Elastic constant C12, elastic constant C44, band gap and elastic constant C33 in a set of crystals that contain scandium

I used VASP 6.6.1 with LDA to calculate the elastic constant C12, elastic constant C44, band gap and elastic constant C33 of 6 crystals that contain scandium, and the table lists the results.

```
crystal             C12 (GPa)  C44 (GPa)  band gap (eV)  C33 (GPa)
Sc2VN3 (P-3m1)          145.7      209.8            0.0        536
YScN2 (P4/mmm)          107.2      144.0            0.0        409
YSc2AlN4 (R3m)          134.4      143.2            0.0        453
ScAl2GaO6 (R3)          187.2      106.8            4.7        368
Ba2ScTaO6 (P4/mmm)       95.3       95.8            0.9        295
LaScAlBiO6 (R3)         150.6       91.8            2.9        225
```

Averaged over the 3 crystals that contain oxygen, the band gap is 2.8 eV. For the rest of the table, the mean is 0.0 eV. Where one crystal has a larger band gap than another, its elastic constant C33 is in most cases lower. Compared with Ba2ScTaO6, ScAl2GaO6 has a larger band gap, 4.7 eV against 0.9 eV. Its elastic constant C33, however, is higher: 368 GPa for ScAl2GaO6 and 295 GPa for Ba2ScTaO6.